**Calculated elastic constant C12, elastic constant C33, minimum optical phonon frequency and elastic constant C11 for crystals that contain boron**

PET-OMat-S calculations in UPET supplied the elastic constant C12, elastic constant C33, minimum optical phonon frequency and elastic constant C11 of the 11 crystals that contain boron in the following table.

| crystal | C12 (GPa) | C33 (GPa) | min. optical phonon at Γ (cm⁻¹) | C11 (GPa) |
|---|---|---|---|---|
| B2Te5 (I4/m) | −0.1 | 96.6 | 85.23 | 55.3 |
| AlGa2BSb4 (R3m) | 32.0 | 112.2 | 38.87 | 93.0 |
| BSbN2 (R3m) | 153.9 | 161.6 | 183.17 | 340.3 |
| LiInB2C2 (P-3m1) | 142.0 | 168.0 | −72.01 | 517.5 |
| LiAgB2C2 (P-3m1) | 101.3 | 176.8 | −70.86 | 561.1 |
| CaTiB4C4 (P4/m) | 242.3 | 179.9 | 122.42 | 502.8 |
| Li6Si2B (P-62m) | 21.2 | 199.3 | −100.94 | 106.6 |
| VZn2BO6 (R3) | 109.4 | 204.7 | 103.71 | 256.8 |
| InBN2 (I-42d) | 136.1 | 226.4 | 157.16 | 389.8 |
| B5SbAs3P (R3m) | 51.5 | 303.7 | 82.46 | 275.7 |
| InB2N3 (P3m1) | 146.8 | 613.4 | 65.80 | 282.8 |

On the whole, the elastic constant C11 is higher where the elastic constant C12 is higher. A departure from this is found for BSbN2 and LiAgB2C2. Although the elastic constant C12 of BSbN2 is higher (153.9 GPa versus 101.3 GPa), its elastic constant C11 is lower (340.3 GPa versus 561.1 GPa). The 3 crystals that contain carbon have a mean elastic constant C12 of 161.9 GPa, the remainder one of 81.4 GPa.

In the phonon table, imaginary frequencies are recorded as negative values. Where such a value occurs, the structure is not stable in the form given.